# Crystals that contain thorium: calculated mean nearest-neighbour distance, longitudinal speed of sound and density of states near the Fermi level

The table below summarises the mean nearest-neighbour distance, longitudinal speed of sound and density of states near the Fermi level of 10 crystals that contain thorium. All values were obtained from r2SCAN calculations performed in the unnamed plane-wave code.

```
crystal      structure  mean nearest-neighbour distance (Å)  longitudinal speed of sound (km/s)  DOS within 0.2 eV of the Fermi level (states/eV per atom)
ThMg2      cubic Laves                                3.197                                 3.6                                                       0.84
ThInTe          P4/nmm                                3.166                                 3.7                                                       0.55
ThAs         CsCl type                                3.161                                 3.8                                                       0.79
Th2AsPTe2        P-4m2                                3.082                                 3.9                                                       0.25
ThPt2      cubic Laves                                2.917                                 4.0                                                       0.77
ThIr2      cubic Laves                                2.870                                 4.2                                                       0.91
ThCo2      cubic Laves                                2.682                                 4.0                                                       1.16
ThC          rock salt                                2.681                                 4.8                                                       0.39
ThPd2Ge2        I4/mmm                                2.652                                 4.4                                                       0.42
ThN          rock salt                                2.585                                 5.1                                                       0.47
```

A larger mean nearest-neighbour distance is, for the most part, accompanied by a lower longitudinal speed of sound. ThIr2 and ThCo2 run counter to this tendency. The mean nearest-neighbour distance of ThIr2 (2.870 Å) exceeds that of ThCo2 (2.682 Å), whereas the longitudinal speed of sound of ThIr2 (4.2 km/s) is higher than that of ThCo2 (4.0 km/s).